The table below lists the shear modulus, bulk modulus and volume per atom of 9 crystals with the rock-salt structure. All values were calculated with RPBE in VASP. Measured volumes are usually slightly smaller than those from RPBE, so the calculated densities tend to be slightly too low.

\begin{tabular}{lrrr}
\hline
crystal & shear modulus (GPa) & bulk modulus (GPa) & volume per atom (Å³) \\
\hline
SnTe & 26 & 36.74 & 33.944 \\
ScBi & 28 & 53.48 & 28.388 \\
PbS & 29 & 49.14 & 27.849 \\
GeTe & 38 & 44.51 & 28.000 \\
YS & 41 & 87.55 & 21.615 \\
ZrN & 142 & 238.52 & 12.322 \\
HfN & 149 & 258.24 & 11.854 \\
TiN & 178 & 261.85 & 9.776 \\
AlN & 206 & 242.65 & 8.562 \\
\hline
\end{tabular}

There is a general tendency for the volume per atom to be smaller where the shear modulus is higher. The tendency does not hold for every pair. Compare GeTe and PbS: GeTe has the higher shear modulus (38 GPa against 29 GPa), while its volume per atom is larger (28.000 Å³ against 27.849 Å³).

The series TiN 9.776 Å³, ZrN 12.322 Å³, HfN 11.854 Å³ is instructive. Only one element changes, moving down a group of the periodic table, but the volume per atom does not change in one direction throughout. If we separate the 4 crystals that contain nitrogen from the rest, we find an average volume per atom of 10.628 Å³ for this group and 27.959 Å³ for the remaining crystals. Among these crystals, the volume per atom is largest for SnTe and smallest for AlN, with values of 33.944 Å³ and 8.562 Å³ respectively.